What follows is a table of 9 crystals of three elements, each given with its elastic constant C11, Debye temperature and longitudinal speed of sound. None of these figures was measured: they come from calculations with PET-OMAD-S, carried out in UPET.

| crystal | C11 (GPa) | elastic Debye temperature (K) | longitudinal speed of sound (km/s) |
|---|---|---|---|
| Hg4Se3S (P-4m2) | 77 | 144.9 | 2.963 |
| Cd2TeS (P3m1) | 65 | 161.4 | 3.408 |
| AlIn6Sb7 (R3m) | 74 | 202.1 | 3.618 |
| Al2CdSe4 (I-4) | 53 | 236.7 | 3.711 |
| LaGa3Pt (I4mm) | 120 | 224.2 | 3.763 |
| Si7Ge3Sn4 (R3m) | 100 | 279.2 | 4.726 |
| NaSbO3 (R-3) | 197 | 379.4 | 5.021 |
| TiNbMo2 (F-43m) | 276 | 305.5 | 5.328 |
| ZrSO (P2_13) | 199 | 430.7 | 6.368 |

Crystals with a higher elastic constant C11 tend, on the whole, to have a higher longitudinal speed of sound as well. One departure from the rule concerns Hg4Se3S and Al2CdSe4. Although Hg4Se3S has the higher elastic constant C11 (77 GPa, compared with 53 GPa), its longitudinal speed of sound of 2.963 km/s is lower than the 3.711 km/s of Al2CdSe4. Of all the entries, TiNbMo2 shows the highest elastic constant C11 and Al2CdSe4 the lowest: 276 GPa against 53 GPa.